The table lists Debye temperature and Young's modulus for 10 crystals of space group C222 that contain tin. We compute all values with PET-OMat-S in UPET 0.3.1.

\begin{tabular}{lrr}
\hline
crystal & elastic Debye temperature (K) & Young's modulus (GPa) \\
\hline
Si11Sn & 376 & 79.34 \\
CoNiSn8 & 226 & 73.73 \\
NiPdSn8 & 183 & 50.98 \\
CoAuSn8 & 182 & 54.72 \\
PdPtSn8 & 181 & 55.04 \\
NiCuSn8 & 178 & 46.18 \\
CuPdSn8 & 165 & 41.70 \\
NiAuSn8 & 160 & 42.38 \\
CuAuSn8 & 133 & 29.59 \\
AgAuSn8 & 114 & 22.72 \\
\hline
\end{tabular}

Among these crystals, Si11Sn shows the highest Young's modulus (79.34 GPa), while AgAuSn8 shows the lowest (22.72 GPa). We see a general tendency for a higher Debye temperature to go with a higher Young's modulus. NiPdSn8 and PdPtSn8 do not fit the tendency. With the higher Debye temperature (183 K against 181 K), NiPdSn8 still has the lower Young's modulus (50.98 GPa against 55.04 GPa). We split the table: 4 crystals contain gold and average 37.35 GPa for the Young's modulus, the remaining ones 57.83 GPa.